Densities of states near the Fermi level of crystals that contain cobalt

The following table contains calculated values of the densities of states near the Fermi level for 9 crystals that contain cobalt. The calculations were carried out in SIESTA with LDA. Relaxation of the crystal structures had been carried out with PBEsol in advance. The mean atomic mass is included for reference. It is obtained from the formula, not from the calculations.

```
crystal,mean atomic mass (u),DOS within 0.2 eV of the Fermi level (states/eV per atom)
CoReSi2 (P2_1),75.33,0.419
Al4CoNi3 (P4/mmm),42.87,0.456
Al2CoAg (P4/mmm),55.19,0.463
VCoB2 (I-4m2),32.87,0.495
Fe6CoGe (P4/mmm),58.33,0.856
Fe2CoNi (Cmcm),57.33,0.932
TiTaAl3Co3 (Pmm2),60.82,0.932
Co2NiAg (P4/mmm),71.11,1.468
VCo2 (Immm),56.27,1.501
```

The highest density of states near the Fermi level in the table is found for VCo2 (1.501 states/eV per atom), the lowest for CoReSi2 (0.419 states/eV per atom). Within this table, the mean atomic mass gives no clear indication of the density of states near the Fermi level. The mean atomic mass is nearly the same for Al2CoAg and VCo2, at 55.19 u and 56.27 u. Their density of states near the Fermi level, however, is 0.463 states/eV per atom and 1.501 states/eV per atom.